**Density and maximum zone-centre phonon frequency without LO shift of crystals that contain palladium**

For 11 crystals that contain palladium, the density and maximum zone-centre phonon frequency without LO shift given here were calculated with PW91, using SIESTA.

\begin{tabular}{lrr}
\hline
crystal & density (g/cm³) & max. phonon at Γ, no LO shift (cm⁻¹) \\
\hline
Li2InPd (F-43m) & 5.86 & 378.61 \\
PdPbS2 (Imma) & 6.81 & 343.78 \\
Ni3Pd (Cmmm) & 9.75 & 271.18 \\
Cu3Pd (Cu3Au type) & 9.67 & 240.16 \\
FePd3 (Cu3Au type) & 10.57 & 221.88 \\
LuZnAlPd (F-43m) & 8.93 & 217.44 \\
Y4AlPd4Bi (P4/m) & 7.57 & 193.86 \\
LaPd2As2 (P4/mmm) & 8.15 & 193.38 \\
ZnPd (P4/mmm) & 9.97 & 177.02 \\
TiPd (CsCl type) & 8.02 & 170.41 \\
FePd (CsCl type) & 9.47 & 138.51 \\
\hline
\end{tabular}

The highest density in the table belongs to FePd3 (10.57 g/cm³), the lowest to Li2InPd (5.86 g/cm³). No consistent relation between the density and the maximum zone-centre phonon frequency without LO shift can be seen in these data.